### Crystals that contain cadmium: band gap, density and mean nearest-neighbour distance

Listed here are 12 crystals that contain cadmium with their band gap, density and mean nearest-neighbour distance, each obtained from a PBEsol calculation in VASP 6.6.1. Band gaps calculated with PBEsol are usually smaller than measured ones.

| crystal | structure | band gap (eV) | density (g/cm³) | mean nearest-neighbour distance (Å) |
|---|---|---|---|---|
| EuCd2P2 | P-3m1 | 0.0 | 6.617 | 2.685 |
| TlCdSbS | R3m | 0.0 | 6.345 | 2.672 |
| MgCdHgTe3 | C222 | 0.6 | 5.852 | 2.800 |
| TiCdN2 | I-42d | 1.8 | 5.709 | 2.002 |
| Mg3CdSeS3 | Amm2 | 1.9 | 3.129 | 2.476 |
| Cd3Hg2Se3S2 | R3m | 0.0 | 6.362 | 2.577 |
| LaCdCuPt | F-43m | 0.0 | 10.507 | 2.969 |
| Mg4Cd4Se3S5 | R3m | 1.0 | 3.923 | 2.504 |
| Mg3CdTe4 | Cm | 1.8 | 4.296 | 2.790 |
| Cd2SnPb2Se5 | R3m | 0.3 | 7.507 | 2.903 |
| Cd2SeS | Cc | 0.7 | 5.265 | 2.556 |
| ErYZnCd | F-43m | 0.0 | 7.638 | 3.129 |

- Among these crystals, LaCdCuPt has the highest density (10.507 g/cm³) and Mg3CdSeS3 the lowest (3.129 g/cm³).
- As a rule, a larger band gap goes along with a lower density in this table.
- Against this trend, Cd2SnPb2Se5 has a larger band gap than TlCdSbS (0.3 eV and 0.0 eV), but its density of 7.507 g/cm³ is higher than the 6.345 g/cm³ of TlCdSbS.
- The 4 crystals that contain magnesium have a mean density of 4.300 g/cm³, and the others one of 6.994 g/cm³.